Results for point defects in crystals that contain sulfur: maximum atomic spin moment and gap between filled and empty levels

Using GPAW 26.7.0 at the PBEsol+D3(BJ) level, we obtain the maximum atomic spin moment and gap between filled and empty levels of 7 point defects in crystals that contain sulfur, listed in the table. The crystal structures stem from an earlier relaxation with r2SCAN.

\begin{tabular}{lrrrr}
\hline
crystal & crystal structure & defect & max. spin moment of an atom (μB) & gap between filled and empty levels (eV) \\
\hline
Ga2Ag2Te3S & C2 & Sb-doped, cell of 32 atoms & 0.17 & 0.00 \\
CdCu2GeS4 & Pmn2\_1 & Br-doped, cell of 32 atoms & 0.13 & 0.00 \\
Mg2BeSeS2 & P3m1 & Be vacancy, cell of 23 atoms & 0.31 & 0.04 \\
ZnAlGaS4 & I-4 & Bi-doped, cell of 35 atoms & 0.21 & 0.20 \\
SnS2 & I-42d & Bi-doped, cell of 30 atoms & 0.12 & 0.22 \\
Ga2TeS2 & I4\_1md & As-doped, cell of 30 atoms & 0.30 & 0.47 \\
MgS & wurtzite & H interstitial, cell of 37 atoms & 0.19 & 1.24 \\
\hline
\end{tabular}

Comparing the gap between filled and empty levels with the maximum atomic spin moment, we see no consistent pattern.